The table holds 14 crystals that contain germanium with their mean nearest-neighbour distance and density, all calculated with r2SCAN using the unnamed plane-wave code.

| crystal | mean nearest-neighbour distance (Å) | density (g/cm³) |
|---|---|---|
| VAl2Ge (P4/mmm) | 2.7222 | 5.0 |
| VWGe4 (P4/mmm) | 2.6505 | 9.9 |
| Ta2Si3Ge (C2) | 2.5471 | 9.6 |
| IrRuSiGe (P4mm) | 2.5406 | 12.1 |
| Ge3Sn3As8 (R3) | 2.5119 | 5.5 |
| TiVSiGe (Cmm2) | 2.5079 | 5.8 |
| Si3Ge4Sn (I2_12_12_1) | 2.4343 | 4.5 |
| TiNiGe (half-Heusler) | 2.4330 | 6.7 |
| SiGe4 (Imm2) | 2.4201 | 4.8 |
| Si4Ge3Sn (P3m1) | 2.4156 | 4.1 |
| Al4GeC2 (R3m) | 2.1219 | 3.4 |
| CaGaGeH (P3m1) | 2.0752 | 4.4 |
| Ge2N2O (Imm2) | 1.7859 | 4.6 |
| Al4Ga4Si3GeO20 (P1) | 1.7288 | 4.0 |

On the whole the mean nearest-neighbour distance goes up with the density, with some exceptions. One exception is IrRuSiGe: its density is higher than that of VAl2Ge (12.1 g/cm³ against 5.0 g/cm³), yet its mean nearest-neighbour distance is smaller (2.5406 Å against 2.7222 Å). There is one more case of this kind. Although the density of Ge2N2O (4.6 g/cm³) is higher than that of Si4Ge3Sn (4.1 g/cm³), the mean nearest-neighbour distance of Ge2N2O is smaller, 1.7859 Å compared with 2.4156 Å for Si4Ge3Sn. The mean nearest-neighbour distance of VAl2Ge, 2.7222 Å, is the largest mean nearest-neighbour distance here, while that of Al4Ga4Si3GeO20, 1.7288 Å, is the smallest mean nearest-neighbour distance.